### Worked example: formation energy and Poisson's ratio of crystals that contain tin

We start from a table of 9 crystals that contain tin. The columns give the formation energy and Poisson's ratio, which were obtained from PET-OMAD-S calculations run in UPET.

```
crystal           formation energy (eV/atom)  Poisson's ratio
Sn2Pb6TeSe7 (Pm)                       -0.48           0.2979
GeSn2Se4 (C2/m)                        -0.32           0.3055
Au3PtSn4 (P2/m)                        -0.29           0.3652
SiGe9Sn2 (Cm)                           0.04           0.2633
SiGe3Sn2 (Cm)                           0.05           0.2785
InCuSn (P4mm)                           0.10           0.4591
Ge5SnPb4 (I-4)                          0.22           0.3470
Si4Ge2SnC3 (Cm)                         0.24           0.2503
Sn3P4 (P6_3/m)                          0.25           0.3282
```

In this set of crystals, knowing the formation energy tells us little about the Poisson's ratio. Reading down the formation energy column, Sn3P4 has the highest value at 0.25 eV/atom, and Sn2Pb6TeSe7 has the lowest at -0.48 eV/atom.